Films that contain arsenic: calculated surface energy and band gap

Calculated values of the surface energy and band gap are presented for 10 films that contain arsenic. The calculations were carried out with ABINIT at the PBEsol level.

```
crystal	crystal structure	film	surface energy (J/m²)	band gap (eV)
Ga3As2P(11-20)	P3m1	3.9 Å	0.6	1.594
Ga5As2P3(11-20)	R3m	3.9 Å	0.6	1.650
Ga5As3P2(11-20)	R3m	7.9 Å	0.7	0.979
AlGaAsP(11-20)	P3m1	9.8 Å	0.7	1.319
AlGa2As2P(010)	Cm	7.9 Å	0.8	1.032
Al2AsP(11-20)	R3m	7.9 Å	0.9	1.159
Al4GaAsP4(010)	Cm	7.8 Å	0.9	1.200
AlB2Sb2As(11-20)	P3m1	7.6 Å	1.0	0.375
Ce2AsP(11-20)	R-3m	4.1 Å	1.3	0.000
Nb2AsP(010)	Imm2	8.5 Å	2.8	0.000
```

The band gap and the surface energy broadly move in opposite directions: where the former is larger, the latter is usually lower. Al4GaAsP4(010) and Ga5As3P2(11-20) run counter to this tendency. The band gap of Al4GaAsP4(010) (1.200 eV) exceeds that of Ga5As3P2(11-20) (0.979 eV), whereas the surface energy of Al4GaAsP4(010) (0.9 J/m²) is higher than that of Ga5As3P2(11-20) (0.7 J/m²).